### Volume per atom and shear modulus of crystals that contain germanium

Below are 15 crystals that contain germanium. We calculated their volume per atom and shear modulus with SevenNet-l3i5+D3(BJ), using SevenNet.

```
crystal             volume per atom (Å³)  shear modulus (GPa)
GeSnBi4Te8 (Cm)                    32.33                   16
GeSnSe2S2 (P1)                     26.31                    8
CdGeCl6 (R3)                       25.11                    7
Li2CdGeSe4 (I-42m)                 23.94                   12
SiGeS4 (P-4m2)                     21.55                   16
Ge3Sn3N8 (Pm)                      14.61                   41
Y2SiGeO7 (C2/m)                    13.74                   49
Y2SiGeO7 (Cm)                      13.74                   50
GeSn3Bi4O14 (R-3m)                 13.42                   68
SiGeSnN4 (Pm)                      13.18                   52
Mg2GeSnO6 (Cc)                     12.89                   37
Mg2TiGeO6 (Cc)                     12.20                   42
SiGeSn2O8 (Cmmm)                   10.47                  114
ZnCdGe2O6 (R3)                     10.26                   87
SiGe2SnO8 (P-1)                     9.76                  129
```

Of all crystals in the table, GeSnBi4Te8 has the largest volume per atom (32.33 Å³). SiGe2SnO8 has the smallest volume per atom (9.76 Å³). Compare the shear modulus and volume per atom columns. Mostly, where the shear modulus is higher, the volume per atom is smaller. Compare Y2SiGeO7 (Cm) (shear modulus 50 GPa, volume per atom 13.74 Å³) with Mg2GeSnO6 (shear modulus 37 GPa, volume per atom 12.89 Å³). Y2SiGeO7 (Cm) has the higher shear modulus, yet the larger volume per atom.